The band gaps of crystals that contain antimony

Calculations with PBE in Quantum ESPRESSO yield the band gaps for 8 crystals that contain antimony. These values make up the table. The crystal structures had been relaxed beforehand with a different method, rev-vdW-DF2. The column of mean atomic masses is taken from the formulas rather than computed. Measured band gaps are usually larger than those calculated with PBE. Calculations of this kind do not show whether all of these crystals can be made. Some of them exist only on paper.

| crystal | band gap (eV) | mean atomic mass (u) |
|---|---|---|
| Sc2Ge2Sb2Te3Se5 (Pm) | 0.00 | 89.74 |
| CuSbH4 (Cmmm) | 0.00 | 31.56 |
| NiSbS3 (C2/m) | 0.00 | 55.33 |
| MnSbTe3 (C2/m) | 0.00 | 111.90 |
| GeBiSb3Te7 (P3m1) | 0.18 | 128.34 |
| BiSb3Se2S4 (Pm) | 0.19 | 86.04 |
| VSn2SbO6 (Amm2) | 1.17 | 50.61 |
| TaSn2SbO6 (Amm2) | 1.26 | 63.61 |

The band gap does not follow the mean atomic mass in any evident way. For the 3 crystals that contain tellurium, the mean band gap is 0.06 eV. It is 0.52 eV for all other crystals.